We calculated the band gap and formation energy of 15 crystals that contain chlorine with WC in SIESTA. The table reports the results.

<table>
<tr><th>crystal</th><th>structure</th><th>band gap (eV)</th><th>formation energy (eV/atom)</th></tr>
<tr><td>Cd2AsCl</td><td>R3m</td><td>0.000</td><td>−0.326</td></tr>
<tr><td>K2Ta2P3Cl3</td><td>Amm2</td><td>0.000</td><td>−0.707</td></tr>
<tr><td>K2Na2AsCl</td><td>Pmn2_1</td><td>0.000</td><td>−0.948</td></tr>
<tr><td>InTl2Cl3</td><td>Cmmm</td><td>1.366</td><td>−1.032</td></tr>
<tr><td>NaAgCl2</td><td>R3m</td><td>2.239</td><td>−1.142</td></tr>
<tr><td>NaAgCl2</td><td>P4/mmm</td><td>1.318</td><td>−1.328</td></tr>
<tr><td>Na2CuCl3</td><td>P-3m1</td><td>1.917</td><td>−1.402</td></tr>
<tr><td>K2PtCl6</td><td>Fm-3m</td><td>1.563</td><td>−1.412</td></tr>
<tr><td>Na2InCl3</td><td>P-3m1</td><td>2.754</td><td>−1.602</td></tr>
<tr><td>K3BrCl2</td><td>Immm</td><td>4.846</td><td>−2.073</td></tr>
<tr><td>KNaCl2</td><td>P4/mmm</td><td>4.821</td><td>−2.127</td></tr>
<tr><td>Sr2Cl2O</td><td>Cmmm</td><td>3.276</td><td>−2.780</td></tr>
<tr><td>Ca2Cl3F</td><td>Pmn2_1</td><td>4.742</td><td>−3.051</td></tr>
<tr><td>Ca4Cl5F3</td><td>Pm</td><td>4.824</td><td>−3.227</td></tr>
<tr><td>Ba3CaCl4F4</td><td>I4mm</td><td>5.585</td><td>−3.432</td></tr>
</table>

For the 3 crystals that contain calcium, the mean band gap is 5.050 eV. It is 2.008 eV for all other crystals. As a rule, a larger band gap goes with a lower formation energy, though the rule need not hold for every pair. The tendency does not hold for K3BrCl2 and Ca2Cl3F. Although the band gap is larger for K3BrCl2, at 4.846 eV compared with 4.742 eV, its formation energy of −2.073 eV/atom is higher than the −3.051 eV/atom of Ca2Cl3F.